# The formation energy, volume per atom and density of crystals that contain zinc

The calculations cover 7 crystals that contain zinc. They were run with PBEsol in VASP. The table collects the resulting formation energy, volume per atom and density. Note the difference in origin: the mean atomic mass is set by the formula, while the other values are calculated.

```
crystal      structure  mean atomic mass (u)  formation energy (eV/atom)  volume per atom (Å³)  density (g/cm³)
NaLiZn3Te4       P-43m                  81.8                      −0.484                  27.1            5.018
ZnSnPbS3          I4mm                  81.2                      −0.465                  22.6            5.973
LuYZn17            R3m                  72.4                      −0.235                  15.1            7.954
ZnGa3       Cu3Au type                  68.6                       0.044                  16.7            6.814
Mg3ZnS3O          Amm2                  31.3                      −1.506                  16.3            3.198
Mg5ZnAl2          Amm2                  30.1                       0.011                  19.4            2.581
Mg5ZnO6          P-6m2                  23.6                      −2.538                  11.1            3.527
```

The range of the volume per atom runs from 11.1 Å³ for Mg5ZnO6 to 27.1 Å³ for NaLiZn3Te4. The mean atomic mass and the volume per atom tend to go together. A higher mean atomic mass mostly comes with a larger volume per atom.

Compare LuYZn17 with Mg5ZnAl2. The mean atomic mass of LuYZn17 is higher, 72.4 u against 30.1 u. But the volume per atom of LuYZn17 is smaller, 15.1 Å³ against 19.4 Å³. The mean volume per atom is 15.6 Å³ for the 3 crystals that contain magnesium. It is 20.4 Å³ for the others. These results do not tell us which crystals can be made. Some of the crystals exist only on paper.